**Volume per atom and density across a set of elemental crystals**

This update covers 12 elemental crystals, with the volume per atom and density of each calculated with revPBE+D4 in GPAW.

| crystal | volume per atom (Å³) | density (g/cm³) |
|---|---|---|
| Sn (diamond) | 35.15 | 5.6 |
| Bi (bcc) | 29.94 | 11.6 |
| As (P6/mmm) | 23.95 | 5.2 |
| Se (P3_121) | 23.27 | 5.6 |
| Ge (Imma) | 18.25 | 6.6 |
| Nb (bcc) | 17.90 | 8.6 |
| Au (fcc) | 17.40 | 18.8 |
| Ti (bcc) | 17.07 | 4.7 |
| Al (fcc) | 15.70 | 2.9 |
| Mo (bcc) | 15.35 | 10.4 |
| Cu (fcc) | 11.35 | 9.3 |
| B (P4/mmm) | 8.88 | 2.0 |

Sn comes out on top for volume per atom with 35.15 Å³, while B sits at the bottom with 8.88 Å³. We see no clear relation between the density and the volume per atom in this table. For reference, we obtain density by dividing the mean atomic mass (in u) by the volume per atom (in Å³) and multiplying by 1.6605, which gives g/cm³.